Crystals that contain lithium compared by effective hole mass, volume per atom and effective electron mass

Collected here are 9 crystals that contain lithium together with their effective hole mass, volume per atom and effective electron mass, as calculated in Quantum ESPRESSO with PBEsol.

| crystal | structure | hole mass (mₑ) | volume per atom (Å³) | electron mass (mₑ) |
|---|---|---|---|---|
| NaLiCo2O4 | R-3m | 3.7 | 8.6 | 1.3 |
| CaLi2PbO4 | I-42m | 3.5 | 12.2 | 0.5 |
| Li4GeO4 | Cmcm | 1.9 | 9.6 | 0.6 |
| Li4ZrTiSi2O10 | P4mm | 1.5 | 10.5 | 1.9 |
| RbLiS2 | P3m1 | 1.4 | 26.0 | 0.7 |
| LiI | wurtzite | 0.9 | 31.8 | 0.3 |
| Li2CdGeS4 | Pmn2_1 | 0.8 | 20.8 | 0.3 |
| LiBeP | P4/nmm | 0.4 | 12.7 | 0.3 |
| LiGa2AgTe4 | I-4 | 0.3 | 29.5 | 0.1 |

On the whole, the effective hole mass is smaller where the volume per atom is larger, although the rule is not strict. RbLiS2 and LiBeP provide a counterexample. The volume per atom of RbLiS2 is larger (26.0 Å³ against 12.7 Å³), but the effective hole mass of RbLiS2 is larger (1.4 mₑ against 0.4 mₑ).

Among the crystals, 4 contain oxygen. Their volume per atom averages 10.2 Å³, while that of the others averages 24.2 Å³. The largest volume per atom belongs to LiI (31.8 Å³) and the smallest to NaLiCo2O4 (8.6 Å³).